We collect here the maximum zone-centre phonon frequency without LO shift, mean nearest-neighbour distance, minimum optical phonon frequency and effective electron mass of 8 crystals that contain sulfur. PBEsol calculations in VASP 6.6.1 provide every value.

| crystal | max. phonon at Γ, no LO shift (cm⁻¹) | mean nearest-neighbour distance (Å) | min. optical phonon at Γ (cm⁻¹) | electron mass (mₑ) |
|---|---|---|---|---|
| Zn4TeSeS2 (Pmm2) | 301.66 | 2.403 | 52 | 0.12 |
| Zn2CdSeS2 (Imm2) | 314.13 | 2.385 | 56 | 0.12 |
| BaAg2S2 (I4/mmm) | 266.35 | 2.764 | 47 | 0.18 |
| Mg3Hg2S5 (I-4m2) | 376.99 | 2.477 | 22 | 0.18 |
| TeSO6 (R-3) | 773.13 | 1.703 | 242 | 0.51 |
| CsReS4 (I4_1/amd) | 510.17 | 2.393 | -40 | 0.77 |
| CaMoS4 (I4_1/a) | 481.06 | 2.311 | 24 | 0.85 |
| La2SO2 (P-3m1) | 403.71 | 2.520 | 106 | 0.93 |

Crystals with a higher maximum zone-centre phonon frequency without LO shift tend to have a smaller mean nearest-neighbour distance. One exception involves La2SO2 and Zn4TeSeS2. Although La2SO2 has the higher maximum zone-centre phonon frequency without LO shift, with 403.71 cm⁻¹ against 301.66 cm⁻¹, its mean nearest-neighbour distance of 2.520 Å is larger than that of Zn4TeSeS2, 2.403 Å. The table lists imaginary phonon frequencies as negative numbers. Any negative entry therefore marks a structure that is not stable in the form given.